### Table of electron affinity, minimum direct gap and surface energy for films with (11-20) faces

Listed here are 16 films with (11-20) faces with their electron affinity, minimum direct gap and surface energy, as calculated with PBE in VASP.

```
crystal          crystal structure    film  electron affinity (eV)  minimum direct gap (eV)  surface energy (J/m²)
MgZn4Te5(11-20)                R3m   8.8 Å                   3.500                      1.8                   0.24
CdS(11-20)                wurtzite  10.5 Å                   4.326                      1.7                   0.32
Al3Sb2As(11-20)               P3m1   8.6 Å                   4.121                      1.1                   0.52
CuAgCl2(11-20)                P3m1   7.9 Å                   4.104                      1.3                   0.00
SnPbO2(11-20)                  R3m   3.8 Å                   2.445                      2.1                  -0.14
NaAuTe(11-20)             P6_3/mmc   4.7 Å                   3.039                      0.5                   0.21
LiMgH3(11-20)                  R3c   9.9 Å                   2.372                      3.4                   0.60
HgSnCO(11-20)                  R3m  14.5 Å                   5.080                      0.2                   0.97
CsKBr2(11-20)                 R-3m   9.9 Å                   1.666                      3.8                   0.17
In2SbP(11-20)                  R3m   4.4 Å                   3.626                      1.6                   0.30
Hg2TeSe(11-20)                 R3m   9.1 Å                   4.528                      0.6                   0.09
CaTiTeO2(11-20)               P3m1   5.5 Å                   3.539                      0.9                   0.32
MgZrO3(11-20)                  R3c   5.3 Å                   2.125                      4.2                   0.97
MgSiO3(11-20)                  R-3   7.2 Å                   3.277                      3.4                   1.29
BaCO3(11-20)                   R3m   8.1 Å                   1.242                      3.9                   0.44
KScTeS(11-20)                  R3m   6.1 Å                   3.176                      1.1                   0.43
```

I see a general tendency for the minimum direct gap to be smaller in crystals whose electron affinity is larger. The tendency does not hold for CdS(11-20) and NaAuTe(11-20): with 4.326 eV the electron affinity of CdS(11-20) is larger than the 3.039 eV of NaAuTe(11-20), while the minimum direct gap of CdS(11-20), 1.7 eV, is larger than that of NaAuTe(11-20), 0.5 eV. No crystal here exceeds the minimum direct gap of MgZrO3(11-20), which is 4.2 eV, and none falls below that of HgSnCO(11-20), which is 0.2 eV. Taking only the 4 crystals that contain magnesium, I get a mean minimum direct gap of 3.2 eV. For the rest the mean is 1.6 eV.